This table covers 8 crystals that contain copper. It shows minimum optical phonon frequency, maximum zone-centre phonon frequency without LO shift and minimum direct gap. Each value is a PBE result from VASP 6.6.1.

| crystal | structure | min. optical phonon at Γ (cm⁻¹) | max. phonon at Γ, no LO shift (cm⁻¹) | minimum direct gap (eV) |
|---|---|---|---|---|
| AlGaCu2O4 | P2/m | 89.46 | 702.7 | 1.31 |
| AlGaCu2S4 | I-4 | 79.79 | 415.8 | 1.13 |
| AlInCu2O4 | P2/m | 58.14 | 676.7 | 1.03 |
| AlInCu2O4 | P-3m1 | 50.66 | 718.8 | 1.21 |
| Cu3I2Br | Imm2 | 42.20 | 146.8 | 0.87 |
| CuAgS | Cmcm | 38.90 | 304.4 | 0.30 |
| CuAg3Cl4 | P-43m | 27.11 | 214.5 | 0.48 |
| CuAgBr2 | P3m1 | 24.92 | 156.4 | 0.39 |

Of all the crystals here, AlGaCu2O4 has the largest minimum direct gap. Its value is 1.31 eV. The smallest minimum direct gap is that of CuAgS, 0.30 eV. As a rule, a larger minimum direct gap goes with a higher minimum optical phonon frequency. Some crystals may not follow it. One exception is AlInCu2O4 (P-3m1) compared with AlGaCu2S4. The minimum direct gap of AlInCu2O4 (P-3m1) is larger (1.21 eV against 1.13 eV). Its minimum optical phonon frequency, 50.66 cm⁻¹, is still lower than the 79.79 cm⁻¹ of AlGaCu2S4. A mean minimum direct gap of 0.39 eV holds for the 3 crystals that contain silver. The remaining crystals average 1.11 eV.